**The change in volume per atom and distance to the site's neighbours of point defects in crystals that contain boron**

Calculations with PET-OMat-S in UPET 0.3.1 yield the change in volume per atom and distance to the site's neighbours of the 11 point defects in crystals that contain boron in the table.

```
crystal   crystal structure                                        defect  change in volume (%)  mean distance to neighbours (Å)
ReB2               P6_3/mmc                    Al-doped, cell of 24 atoms                 4.436                            2.032
B3PN2                    Cm                     S-doped, cell of 36 atoms                 4.096                            1.913
Co2B                 I4/mcm                     P-doped, cell of 24 atoms                 2.989                            2.213
NiB                    Cmcm                                      8.33% Cu                 0.945                            2.209
Fe2NiB3                Cmcm                                      12.5% Mn                 0.382                            2.137
WB                 I4_1/amd                                         5% Ta                 0.359                            2.381
Fe2B                 I4/mcm                    Mn-doped, cell of 24 atoms                 0.191                            2.494
FeB                    Pnma                                      6.25% Co                -0.189                            2.128
B2AsN                  C2/m  25% O, +3% biaxial strain in the (010) plane                -0.341                            1.577
YRu3B2               P6/mmm                                         25% C                -1.089                            2.157
AlIn2BN4                I-4                    Zn-doped, cell of 40 atoms                -1.142                            2.154
```

Across these crystals, the change in volume per atom gives no clear indication of the distance to the site's neighbours. Of the crystals listed, Al-doped ReB2 has the largest change in volume per atom, at 4.436 %, and Zn-doped AlIn2BN4 the smallest change in volume per atom, at -1.142 %.